Calculated mean nearest-neighbour distances for crystals of three elements

Below are calculated values of the mean nearest-neighbour distances for 17 crystals of three elements, obtained with PBE in the unnamed code. Unlike the other columns, the mean atomic mass comes straight from the chemical formula and was not calculated.

| crystal | structure | mean nearest-neighbour distance (Å) | mean atomic mass (u) |
|---|---|---|---|
| NaHF2 | R-3m | 1.448 | 15.5 |
| WSO6 | P4/mmm | 1.783 | 39.0 |
| LiGaO2 | P6_3/mmc | 1.834 | 27.2 |
| AlCuF4 | Cmmm | 1.881 | 27.8 |
| TiV3O8 | Pmmm | 1.928 | 27.4 |
| NbCuO3 | R-3c | 1.994 | 40.9 |
| SiSn3C4 | P-43m | 2.034 | 54.0 |
| Mn3GaN | Pm-3m | 2.041 | 49.7 |
| K2CuF4 | C2/m | 2.206 | 31.1 |
| Ga4P3N | P-4m2 | 2.257 | 48.2 |
| Al6AsP5 | P31m | 2.391 | 32.6 |
| Ta3NbP4 | C2 | 2.534 | 95.0 |
| TiNbSi4 | F222 | 2.553 | 42.2 |
| Co3Ni2Pd5 | Cmmm | 2.640 | 82.6 |
| Hg5TeSe4 | I-4m2 | 2.734 | 144.6 |
| Rb2MnS2 | Ibam | 2.820 | 58.0 |
| RbYAg8 | C2/m | 2.895 | 103.7 |

There is a general tendency for the mean nearest-neighbour distance to be larger where the mean atomic mass is higher. SiSn3C4 and Al6AsP5 go against this tendency: with a mean atomic mass of 54.0 u, SiSn3C4 exceeds Al6AsP5 (32.6 u) in this respect, yet its mean nearest-neighbour distance, 2.034 Å, is smaller than that of Al6AsP5, 2.391 Å. RbYAg8 stands out with the largest mean nearest-neighbour distance, 2.895 Å, whereas the smallest value, 1.448 Å, is found for NaHF2.